The table lists the maximum zone-centre phonon frequency without LO shift, density and mean nearest-neighbour distance of 7 crystals that contain selenium, calculated with PBEsol in SIESTA 5.4.2. Mean atomic masses follow from the composition and are not outputs of the calculations.

```
crystal	structure	max. phonon at Γ, no LO shift (cm⁻¹)	density (g/cm³)	mean atomic mass (u)	mean nearest-neighbour distance (Å)
FeSe2	Pnnm	318	7.2	71	2.354
Mg3Te2Se	P3m1	310	3.6	68	2.684
MgHg4Te4Se	I-4	252	7.2	142	2.717
Zn2CdHgSe4	P3m1	234	6.1	95	2.529
ZnHg4Te4Se	I-4	195	7.7	146	2.636
Pb2SeS	R-3m	191	7.9	131	3.001
InSe	rock salt	98	6.4	97	2.933
```

- With 318 cm⁻¹, FeSe2 shows the highest maximum zone-centre phonon frequency without LO shift. InSe shows the lowest, with 98 cm⁻¹.
- Crystals with a higher maximum zone-centre phonon frequency without LO shift tend to have a smaller mean nearest-neighbour distance.
- Compared with Zn2CdHgSe4, Mg3Te2Se has a higher maximum zone-centre phonon frequency without LO shift, 310 cm⁻¹ against 234 cm⁻¹, and nevertheless a larger mean nearest-neighbour distance, 2.684 Å against 2.529 Å.

These results say nothing about the synthesis of the crystals, and several of them exist only as computed structures.